This table collects calculated defect formation energy and maximum shift of a host atom for 15 point defects in crystals that contain nitrogen. All values come from r2SCAN calculations carried out in the unnamed code.

| crystal | crystal structure | defect | defect formation energy (eV) | max. shift of a host atom (Å) |
|---|---|---|---|---|
| V5P3N | P6_3/mcm | O interstitial, cell of 37 atoms | 2.19 | 0.665 |
| YAlGa4N6 | Cm | Al interstitial, cell of 37 atoms | 6.91 | 0.439 |
| YN | P6_3/mmc | Y vacancy, cell of 47 atoms | 5.93 | 0.311 |
| Al4PN3 | P-43m | N-on-P antisite, cell of 64 atoms | -3.49 | 0.270 |
| BaCuN | C2/c | H interstitial, cell of 37 atoms | 0.21 | 0.204 |
| Sc5In2N7 | C2/m | N vacancy (next to 1 In and 5 Sc), cell of 41 atoms | 3.45 | 0.204 |
| Zr2HfTi3N6 | Cm | Zr vacancy (site 2 of 2), cell of 35 atoms | 2.34 | 0.133 |
| ZrTiN2 | P4/mmm | Zr vacancy, cell of 31 atoms | 3.58 | 0.124 |
| Zr2HfTiN4 | P2/m | N vacancy (next to 1 Hf, 2 Ti and 3 Zr), cell of 31 atoms | 3.21 | 0.118 |
| ZrHfTiN3 | P3m1 | Ti vacancy, cell of 23 atoms | 2.94 | 0.107 |
| Sc3AlGaN5 | Cm | N vacancy (next to 1 Al and 5 Sc), cell of 29 atoms | 4.31 | 0.100 |
| Ti6NO2 | P-31m | O interstitial, cell of 28 atoms | -4.98 | 0.086 |
| HfTi2N3 | P-3m1 | N vacancy (next to 3 Hf and 3 Ti), cell of 23 atoms | 3.35 | 0.062 |
| Th2SeN2 | I4/mmm | Se vacancy, cell of 24 atoms | 4.77 | 0.059 |
| NbMo2CN2 | P3m1 | H interstitial, cell of 25 atoms | 0.88 | 0.046 |

The maximum shift of a host atom and the defect formation energy show no clear relation in this table. At one end of the range stands the O interstitial in V5P3N, with a maximum shift of a host atom of 0.665 Å. At the other stands the H interstitial in NbMo2CN2, with 0.046 Å. Crystals that contain titanium, 6 in number, show a mean maximum shift of a host atom of 0.105 Å, compared with 0.255 Å for the rest.